Crystals that contain rubidium compared by transverse speed of sound, mean nearest-neighbour distance and Poisson's ratio

The table lists the transverse speed of sound, mean nearest-neighbour distance and Poisson's ratio of 6 crystals that contain rubidium, calculated with LDA in VASP 6.6.1.

| crystal | structure | transverse speed of sound (km/s) | mean nearest-neighbour distance (Å) | Poisson's ratio |
|---|---|---|---|---|
| RbAgF3 | cubic perovskite | 2.0 | 2.304 | 0.38 |
| Rb2Te | antifluorite | 1.3 | 3.584 | 0.33 |
| RbAg3Cl4 | Pm-3m | 1.5 | 2.808 | 0.39 |
| Rb2TeCl6 | Fm-3m | 1.7 | 2.740 | 0.30 |
| RbYTe2 | R-3m | 2.0 | 3.170 | 0.26 |
| RbKSn2O3 | R-3m | 2.3 | 2.293 | 0.21 |

Where the transverse speed of sound is higher, the mean nearest-neighbour distance is mostly smaller. RbYTe2 and Rb2TeCl6 go against this: RbYTe2 has the higher transverse speed of sound (2.0 km/s against 1.7 km/s), yet its mean nearest-neighbour distance is larger (3.170 Å against 2.740 Å). The transverse speed of sound ranges from 1.3 km/s for Rb2Te to 2.3 km/s for RbKSn2O3.